Calculated mean nearest-neighbour distance and surface energy for films with (010) faces

Using MACE with MACE-MPA-0, the mean nearest-neighbour distance and surface energy were calculated for 8 films with (010) faces. The table shows the results.

```
crystal,crystal structure,film,mean nearest-neighbour distance (Å),surface energy (J/m²)
GaAlN2(010),Pmc2_1,5.5 Å,1.844,1.5
LaTaO4(010),Cmc2_1,22.0 Å,2.037,0.7
PbO2(010),Pbcn,8.9 Å,2.148,0.8
Ba2LaSbO6(010),C2/m,12.1 Å,2.184,1.2
YScInN3(010),Imm2,4.7 Å,2.253,0.9
VMnP2(010),Pmn2_1,5.3 Å,2.309,2.0
TiSi(010),Pnma,5.4 Å,2.455,1.9
WMo(010),Cmmm,6.7 Å,2.721,3.0
```

A higher surface energy mostly goes with a larger mean nearest-neighbour distance in this table. GaAlN2(010) goes against this tendency. Its surface energy is higher than that of PbO2(010) (1.5 J/m² against 0.8 J/m²), yet its mean nearest-neighbour distance, 1.844 Å, is smaller than the 2.148 Å of PbO2(010). Of all the crystals listed, WMo(010) has the largest mean nearest-neighbour distance (2.721 Å) and GaAlN2(010) the smallest (1.844 Å).